**Distance to the site's neighbours, change in volume per atom and substitution energy of point defects in crystals that contain tungsten**

What follows is a table of 9 point defects in crystals that contain tungsten together with their distance to the site's neighbours, change in volume per atom and substitution energy, each value calculated with PBEsol in the unnamed plane-wave code.

| crystal | crystal structure | defect | mean distance to neighbours (Å) | change in volume (%) | substitution energy (eV) |
|---|---|---|---|---|---|
| TaNbWSi6 | P2 | Ge-doped, cell of 36 atoms | 2.835 | 0.468 | 0.55 |
| W4Mo | R-3m | Ti-doped, cell of 35 atoms | 2.733 | -0.063 | -0.80 |
| Al4CuW | Cmme | Ni-doped, cell of 36 atoms | 2.543 | 0.431 | -0.93 |
| Zr2W2C3 | R3m | Cl-doped, cell of 28 atoms | 2.507 | 3.525 | 1.66 |
| ZnWO4 | P2/c | Se-doped, cell of 24 atoms | 2.351 | 29.126 | 3.89 |
| RuWSi | P-62m | As-doped, cell of 27 atoms | 2.344 | 0.587 | 1.04 |
| TaWC | P3m1 | Si-doped, cell of 27 atoms | 2.344 | 3.082 | 3.49 |
| WN | WC type | H-doped, cell of 36 atoms | 2.177 | -0.408 | -0.04 |
| W2C | Pbcn | B-doped, cell of 24 atoms | 2.134 | 0.565 | -0.18 |

- For most pairs of crystals in the table, the one whose change in volume per atom is larger also has the higher substitution energy.
- One exception is Ni-doped Al4CuW compared with H-doped WN. Although the change in volume per atom of Ni-doped Al4CuW is larger, at 0.431 % against -0.408 %, its substitution energy of -0.93 eV is lower than the -0.04 eV of H-doped WN.
- The largest change in volume per atom in this set belongs to Se-doped ZnWO4 (29.126 %), and the smallest change in volume per atom belongs to H-doped WN (-0.408 %).

Here the defects carry no charge, and their energies are stated relative to exchanging atoms with the pure elements.